# Change in volume per atom and distance to the site's neighbours for lead-doped crystals

We calculated the change in volume per atom and distance to the site's neighbours of 11 lead-doped crystals. The method was SevenNet-0, and the program was SevenNet. The results are in the table.

| crystal | crystal structure | defect | change in volume (%) | mean distance to neighbours (Å) |
|---|---|---|---|---|
| La2AlGaO6 | R-3 | Pb-doped, cell of 40 atoms | 3.63 | 2.1898 |
| NbGaO4 | C2/m | Pb-doped, cell of 36 atoms | 3.86 | 2.2346 |
| ScAlN2 | Cm | Pb-doped, cell of 36 atoms | 3.50 | 2.3286 |
| Sc2Si2O7 | C2/m | Pb-doped, cell of 33 atoms | 3.37 | 2.4664 |
| ZrP2S6 | P4_2/m | Pb-doped, cell of 36 atoms | 10.52 | 2.7058 |
| LaAlO3 | R-3c | Pb-doped, cell of 40 atoms | 0.12 | 2.7539 |
| CdGeP2 | I-42d | Pb-doped, cell of 40 atoms | 1.46 | 2.7657 |
| Ga4SbAs3 | P3m1 | Pb-doped, cell of 32 atoms | 3.27 | 2.7912 |
| Al2In3As5 | Imm2 | Pb-doped, cell of 30 atoms | 1.55 | 2.8018 |
| AlInSbP | Pmm2 | Pb-doped, cell of 32 atoms | 1.18 | 2.8887 |
| GaIn2Sb3 | P3m1 | Pb-doped, cell of 24 atoms | 1.44 | 2.9905 |

Of all the crystals, Pb-doped ZrP2S6 reached the largest change in volume per atom: 10.52 %. Pb-doped LaAlO3 had the smallest change in volume per atom: 0.12 %. Change in volume per atom and distance to the site's neighbours tended to move in opposite directions. A larger change in volume per atom usually came with a smaller distance to the site's neighbours. Compare Pb-doped Al2In3As5 with Pb-doped LaAlO3. The change in volume per atom of Pb-doped Al2In3As5 was 1.55 %, that of Pb-doped LaAlO3 was 0.12 %. The distance to the site's neighbours came to 2.8018 Å and 2.7539 Å. So the distance to the site's neighbours of Pb-doped Al2In3As5 was larger, against the tendency.